**Calculated density of states near the Fermi level, Fermi velocity and mean nearest-neighbour distance of crystals of space group P-3m1**

Calculated values of the density of states near the Fermi level, Fermi velocity and mean nearest-neighbour distance are reported for 8 crystals of space group P-3m1. VASP was used throughout, with r2SCAN+rVV10 as the method. The mean atomic mass is included for reference and is derived from the chemical formula rather than from the calculations.

```
crystal  DOS within 0.2 eV of the Fermi level (states/eV per atom)  mean Fermi velocity (×10⁵ m/s)  mean nearest-neighbour distance (Å)  mean atomic mass (u)
PtPb2                                                          0.4                           9.988                                 2.79                   203
PtSb2                                                          0.5                           9.674                                 2.69                   146
PtSn2                                                          0.5                          10.239                                 2.70                   144
Ga2PN                                                          0.3                           9.435                                 2.28                    46
AlNi                                                           0.7                           3.908                                 2.40                    43
TiAl                                                           0.7                           4.079                                 2.77                    37
Al2PN                                                          0.3                          10.524                                 2.20                    25
B2PN                                                           0.3                          10.271                                 1.92                    17
```

The mean nearest-neighbour distance ranges from 1.92 Å for B2PN to 2.79 Å for PtPb2. Crystals with a larger mean nearest-neighbour distance tend to have a higher mean atomic mass as well. An exception is found for TiAl and PtSb2. The mean nearest-neighbour distance of TiAl is larger (2.77 Å against 2.69 Å), yet its mean atomic mass is lower (37 u against 146 u). In the series B2PN 1.92 Å, Al2PN 2.20 Å, Ga2PN 2.28 Å, only one element changes, moving down a group of the periodic table, and the mean nearest-neighbour distance increases at each step.